For 9 films that contain yttrium, the band gap, electron affinity and mean nearest-neighbour distance were calculated with PBE, using VASP 6.6.1, and the results are collected in the following table.

| crystal | crystal structure | film | band gap (eV) | electron affinity (eV) | mean nearest-neighbour distance (Å) |
|---|---|---|---|---|---|
| YSc2GaN4(110) | – | 10 Å, Ga at the surface | 0.244 | 4.478 | 2.166 |
| KYS2(11-20) | R-3m | 4.1 Å | 3.026 | 2.306 | 2.741 |
| YNbO4(010) | C2/c | 5.5 Å | 4.034 | 3.094 | 1.918 |
| YSc2Al2N5(100) | C2/m | 9.2 Å | 0.212 | 4.792 | 1.996 |
| YCrO3(100) | Pnma | 8.4 Å | 0.512 | 3.550 | 1.998 |
| YScO3(11-20) | P3m1 | 7.1 Å | 2.876 | 1.641 | 2.074 |
| YAlGaN3(100) | P2_1 | 5.1 Å | 1.534 | 1.947 | 1.914 |
| YInN2(100) | P4/nmm | 3.4 Å | 0.709 | 3.362 | 2.181 |
| YClO(100) | P4/nmm | 3.9 Å | 4.928 | 2.281 | 2.404 |

The largest electron affinity is found for YSc2Al2N5(100) and the smallest for YScO3(11-20). On the whole, the crystals with the larger band gap are those with the smaller electron affinity. Compare YNbO4(010) with YAlGaN3(100). The band gap is larger for YNbO4(010) (4.034 eV, against 1.534 eV), while the electron affinity of YNbO4(010) is larger (3.094 eV, against 1.947 eV). A mean electron affinity of 3.645 eV is found for the 4 crystals that contain nitrogen, compared with 2.574 eV for the rest.